## Band gap, density, mean nearest-neighbour distance and density of states near the Fermi level for a set of crystals of space group P6_3/mmc

We report calculated band gap, density, mean nearest-neighbour distance and density of states near the Fermi level for 7 crystals of space group P6_3/mmc. Calculations used WC in Quantum ESPRESSO.

```
crystal	band gap (eV)	density (g/cm³)	mean nearest-neighbour distance (Å)	DOS within 0.2 eV of the Fermi level (states/eV per atom)
Sn	0.0	5.67	2.8215	0.1
Re	0.0	21.11	2.7345	0.7
Ni2Ge	0.0	9.17	2.3678	0.6
Ti2AlC	0.0	4.09	2.2887	0.3
Ti2GeC	0.0	5.75	2.2606	0.4
Ti2AlN	0.0	4.39	2.2540	0.5
TaC	0.0	12.36	2.1337	0.4
```

Density and mean nearest-neighbour distance show no systematic correlation here.